This screening covered 11 crystals of space group Fm-3m. Their minimum direct gap and volume per atom were computed with PBEsol in ABINIT 10.8.3 and are collected in the table. The mean atomic mass depends only on the formula, so it is not a result of the calculations.

| crystal | minimum direct gap (eV) | volume per atom (Å³) | mean atomic mass (u) |
|---|---|---|---|
| Cs2SeBr6 | 2.0 | 33.9 | 91.58 |
| Rb2SeBr6 | 2.0 | 31.9 | 81.04 |
| K2SeBr6 | 1.9 | 30.8 | 70.73 |
| Cs2AgBiCl6 | 2.7 | 30.5 | 79.54 |
| Cs2YAgCl6 | 4.1 | 29.6 | 67.53 |
| Cs2AgSbCl6 | 2.3 | 29.6 | 70.81 |
| Rb2AlAuF6 | 1.2 | 15.7 | 50.89 |
| Rb2NaAlF6 | 6.9 | 14.4 | 33.49 |
| Ba2LiReO6 | 2.0 | 13.1 | 56.38 |
| Ca2TiSnO6 | 3.3 | 12.2 | 34.27 |
| Sr2AlSbO6 | 2.2 | 11.7 | 42.00 |

There is a general trend for the volume per atom and the mean atomic mass to rise together, although it does not hold for every crystal. Rb2NaAlF6 goes against the trend when set beside Sr2AlSbO6. Its volume per atom is larger, 14.4 Å³ against 11.7 Å³, while its mean atomic mass is lower, 33.49 u against 42.00 u.